# Calculated minimum direct gaps for a set of crystals that contain boron

The following table presents the minimum direct gaps of 16 crystals that contain boron, as calculated with SCAN using VASP. Prior to these calculations, the structures were relaxed with PBE. The column for mean atomic mass is derived from the composition of each crystal rather than from the calculations.

| crystal | mean atomic mass (u) | minimum direct gap (eV) |
|---|---|---|
| BN (wurtzite) | 12.41 | 8.87 |
| B2PN (R3m) | 16.65 | 1.56 |
| Al3BN4 (Cm) | 18.47 | 4.31 |
| SrLi8CdB4O12 (P2/m) | 18.88 | 4.03 |
| BaSrLi8B4O12 (Cmmm) | 19.83 | 4.49 |
| Ga3InB4O12 (R32) | 27.96 | 3.10 |
| Al2InBN4 (Pmm2) | 29.45 | 1.12 |
| SrSnB2O6 (R-3) | 32.39 | 4.67 |
| Sc4In2BN7 (Imm2) | 37.02 | 0.72 |
| AlIn2BN4 (Cm) | 40.43 | 0.90 |
| Cd4B3SbO10 (Cm) | 42.43 | 3.09 |
| Ga3BP4 (R3m) | 42.98 | 0.97 |
| AlBAs2 (P-4m2) | 46.91 | 0.83 |
| Ga2In3BN6 (P3m1) | 48.23 | 0.36 |
| Al2BAs3 (P3m1) | 48.26 | 0.57 |
| GaIn3BN5 (R3m) | 49.50 | 0.35 |

Among the crystals in the table, BN has the largest minimum direct gap, at 8.87 eV, and GaIn3BN5 has the smallest minimum direct gap, at 0.35 eV. A higher mean atomic mass is, for the most part, accompanied by a smaller minimum direct gap. A counterexample is provided by SrSnB2O6 and B2PN. With a mean atomic mass of 32.39 u, SrSnB2O6 exceeds the 16.65 u of B2PN in this respect, yet its minimum direct gap is larger: 4.67 eV, as opposed to 1.56 eV for B2PN. The 3 crystals that contain strontium have a mean minimum direct gap of 4.40 eV, while the remaining crystals have a mean of 2.06 eV.